The product of resistivity and mean free path, density, mean nearest-neighbour distance and formation energy of 9 crystals of space group P4/mmm that contain platinum are tabulated below. I obtained them from calculations with PBE, carried out in VASP 6.6.1.

| crystal | resistivity × mean free path (×10⁻¹⁶ Ω m²) | density (g/cm³) | mean nearest-neighbour distance (Å) | formation energy (eV/atom) |
|---|---|---|---|---|
| AgPt | 8.76 | 15.20 | 2.79 | 0.05 |
| PdPt | 4.27 | 16.27 | 2.79 | -0.03 |
| Al5Pt | 8.80 | 5.73 | 2.77 | -0.31 |
| NiAgPt2 | 8.11 | 15.41 | 2.76 | 0.06 |
| AlCuPt2 | 21.56 | 14.14 | 2.67 | -0.70 |
| NiPt | 4.99 | 15.73 | 2.64 | -0.10 |
| Ni2PdPt | 5.67 | 13.05 | 2.63 | -0.04 |
| Al2PtRh | 9.83 | 10.33 | 2.63 | -1.00 |
| Al2CuPtRu2 | 8.61 | 10.39 | 2.58 | -0.41 |

In general, a higher density goes with a smaller product of resistivity and mean free path in this set, with some exceptions. Not every crystal fits. Compared with Ni2PdPt, AgPt has a higher density (15.20 g/cm³ versus 13.05 g/cm³) but a larger product of resistivity and mean free path (8.76 ×10⁻¹⁶ Ω m² versus 5.67 ×10⁻¹⁶ Ω m²). I find the largest product of resistivity and mean free path for AlCuPt2, 21.56 ×10⁻¹⁶ Ω m², and the smallest product of resistivity and mean free path for PdPt, 4.27 ×10⁻¹⁶ Ω m².